Table of density and volume per atom for crystals that contain titanium

Each of the 12 crystals that contain titanium in this table has its density and volume per atom given, calculated with SevenNet-0 in SevenNet 0.13.0. A calculation of this kind does not settle whether each crystal can be made. Several may exist only on paper.

```json
[
  {"crystal": "Hf2TiN3", "structure": "I4/mmm", "density (g/cm³)": 11.14, "volume per atom (Å³)": 11.1},
  {"crystal": "Ba3Ti2NbO9", "structure": "P4/mmm", "density (g/cm³)": 6.06, "volume per atom (Å³)": 13.6},
  {"crystal": "HfTi3O8", "structure": "C222", "density (g/cm³)": 5.03, "volume per atom (Å³)": 12.4},
  {"crystal": "Ti2Ta2P3N", "structure": "I4/mmm", "density (g/cm³)": 8.09, "volume per atom (Å³)": 14.5},
  {"crystal": "ZrTiVN3", "structure": "I4mm", "density (g/cm³)": 6.18, "volume per atom (Å³)": 10.4},
  {"crystal": "ZrTiO4", "structure": "Pmmn", "density (g/cm³)": 5.15, "volume per atom (Å³)": 10.9},
  {"crystal": "TiNbAlC", "structure": "P6_3mc", "density (g/cm³)": 5.20, "volume per atom (Å³)": 14.4},
  {"crystal": "HfTiN2", "structure": "Pmmn", "density (g/cm³)": 9.84, "volume per atom (Å³)": 10.7},
  {"crystal": "ZrTi2", "structure": "P6/mmm", "density (g/cm³)": 5.32, "volume per atom (Å³)": 19.4},
  {"crystal": "ZrHf2Ti3H6", "structure": "Pm", "density (g/cm³)": 7.26, "volume per atom (Å³)": 11.4},
  {"crystal": "Zr2TiO6", "structure": "I4/mmm", "density (g/cm³)": 5.61, "volume per atom (Å³)": 10.7},
  {"crystal": "Ba4TiTa2FeO12", "structure": "I4/mmm", "density (g/cm³)": 7.11, "volume per atom (Å³)": 14.1}
]
```

No clear link between the density and the volume per atom shows up in these rows. Density is the mean atomic mass divided by the volume per atom. With mass in u and volume in Å³, multiplying by 1.6605 gives g/cm³. The volume per atom ranges from 10.4 Å³ for ZrTiVN3 up to 19.4 Å³ for ZrTi2.